Calculated density and elastic constant C12 of crystals of space group P-3m1

Using VASP with PBE+D3(BJ), I obtained the density and elastic constant C12 of 8 crystals of space group P-3m1, listed in the table below.

```json
[
  {"crystal": "BiSe", "density (g/cm³)": 8.21, "C12 (GPa)": 29},
  {"crystal": "ZrSnTe4", "density (g/cm³)": 6.67, "C12 (GPa)": 22},
  {"crystal": "SbTe", "density (g/cm³)": 6.66, "C12 (GPa)": 21},
  {"crystal": "Ga2TeSe", "density (g/cm³)": 5.29, "C12 (GPa)": 21},
  {"crystal": "In2S3", "density (g/cm³)": 4.81, "C12 (GPa)": 39},
  {"crystal": "Ga2S3", "density (g/cm³)": 4.14, "C12 (GPa)": 50},
  {"crystal": "Sc2Zn2S5", "density (g/cm³)": 3.80, "C12 (GPa)": 41},
  {"crystal": "Al2S3", "density (g/cm³)": 2.75, "C12 (GPa)": 48}
]
```

- Crystals with a higher elastic constant C12 tend to have a lower density, although the trend is not without exceptions.
- The tendency does not hold for BiSe and Ga2TeSe. The elastic constant C12 of BiSe is higher (29 GPa, against 21 GPa for Ga2TeSe). Its density is higher (8.21 g/cm³, against 5.29 g/cm³).
- The mean elastic constant C12 is 44 GPa among the 4 crystals that contain sulfur and 23 GPa among the others.